Table: density, volume per atom and band gap for crystals of three elements

Runs with r2SCANh in the unnamed code give the density, volume per atom and band gap of 8 crystals of three elements shown below. The calculations do not produce the mean atomic mass. The formula determines it.

```
crystal          density (g/cm³)  volume per atom (Å³)  band gap (eV)  mean atomic mass (u)
GeSnSe4 (I-4)              4.649                30.193           2.46                  84.5
Gd3GaO6 (R3)               7.857                13.472           5.21                  63.7
BaNb6O16 (Amm2)            5.248                13.079           2.91                  41.3
Nb6PbO16 (Amm2)            5.718                12.887           2.87                  44.4
SrNb6O16 (Amm2)            5.082                12.800           3.01                  39.2
GdGaO3 (R3c)               8.228                11.098           5.66                  55.0
MgWO4 (P2/c)               6.946                10.843           4.70                  45.4
GdGa3O6 (R3)               7.231                10.619           4.45                  46.2
```

The highest density belongs to GdGaO3 (8.228 g/cm³), the lowest to GeSnSe4 (4.649 g/cm³). Crystals with a higher density tend to have a larger band gap as well. Not every pair follows the rule. The density of Nb6PbO16 is higher than that of SrNb6O16, 5.718 g/cm³ against 5.082 g/cm³, yet its band gap, 2.87 eV, is smaller than that of SrNb6O16, 3.01 eV. Splitting the table gives a mean density of 7.772 g/cm³ for the 3 crystals that contain gadolinium and 5.529 g/cm³ for the rest.